The table lists bulk modulus and longitudinal speed of sound for 11 crystals that contain sulfur. All values were calculated with PET-OMAD-S in UPET.

```
crystal              bulk modulus (GPa)  longitudinal speed of sound (km/s)
Y4PS3 (Pm-3m)                     91.20                                5.62
CuSbS2 (R-3m)                     85.70                                4.47
Cu3PS4 (Pm)                       81.24                                5.19
Ge3SeS2 (P-3m1)                   69.07                                4.82
GeSn2S3 (P-3m1)                   62.81                                4.45
MgHgS2 (P-4m2)                    57.00                                3.94
Cd2Hg2Te2SeS (Pmm2)               46.38                                3.05
CdHg5Te3S3 (P3m1)                 46.35                                2.94
Hg5Te2Se2S (R3m)                  45.28                                2.79
Hg4Te2SeS (P3m1)                  45.01                                2.78
Li2Ga2SeS3 (Cm)                   40.84                                4.35
```

The highest bulk modulus is found for Y4PS3 (91.20 GPa), the lowest for Li2Ga2SeS3 (40.84 GPa). Where the longitudinal speed of sound is higher, the bulk modulus is usually higher as well. Compare Li2Ga2SeS3 (longitudinal speed of sound 4.35 km/s, bulk modulus 40.84 GPa) with CdHg5Te3S3 (longitudinal speed of sound 2.94 km/s, bulk modulus 46.35 GPa). Li2Ga2SeS3 has the higher longitudinal speed of sound, yet the lower bulk modulus. The 4 crystals that contain tellurium have a mean bulk modulus of 45.76 GPa, the others a mean of 69.69 GPa. CuSbS2 and GeSn2S3 have nearly the same longitudinal speed of sound (4.47 km/s and 4.45 km/s), but their bulk modulus differs clearly: 85.70 GPa against 62.81 GPa.